Defect formation energy and gap between filled and empty levels across point defects in crystals that contain silicon

Each row is one of 13 point defects in crystals that contain silicon, with its calculated defect formation energy and gap between filled and empty levels. The method was r2SCAN, and the program was GPAW 26.7.0.

```
crystal	crystal structure	defect	defect formation energy (eV)	gap between filled and empty levels (eV)
Si6Ge	R3m	Si-on-Ge antisite (site 2 of 2), cell of 42 atoms	-0.012	0.728
Si5C3	P-43m	Si-on-C antisite, cell of 32 atoms	1.280	0.000
MgSiN2	Pna2_1	Si-on-Mg antisite, cell of 32 atoms	4.782	2.584
Sc2Si2O7	C2/m	Sc vacancy, cell of 32 atoms	15.140	0.424
Si2Ge	Imm2	H interstitial, cell of 31 atoms	1.728	0.000
Si3SnO8	C2	O vacancy (site 3 of 4), cell of 23 atoms	3.784	4.505
Si10Ge12SnPb	P1	Si vacancy (site 5 of 10), cell of 23 atoms	2.573	0.000
Si7GeSn2	Imm2	Ge-on-Si antisite (site 4 of 7), cell of 30 atoms	-0.001	0.075
Si9Sn	R3m	Sn-on-Si antisite (site 6 of 9), cell of 30 atoms	-0.288	0.146
SiGeSn2	P-4m2	Si-on-Ge antisite, cell of 32 atoms	0.218	0.279
SiGe2SnO8	Imm2	Ge vacancy (site 2 of 2), cell of 35 atoms	11.678	0.000
Si3Ge3N8	P-6	Si-on-Ge antisite, cell of 28 atoms	-2.523	3.898
Si2GeSnO8	Immm	O vacancy (next to 2 Si), cell of 35 atoms	4.297	2.898
```

No clear link between gap between filled and empty levels and defect formation energy appears here. All defects here carry no charge. Energies refer to atoms exchanged with the pure elements.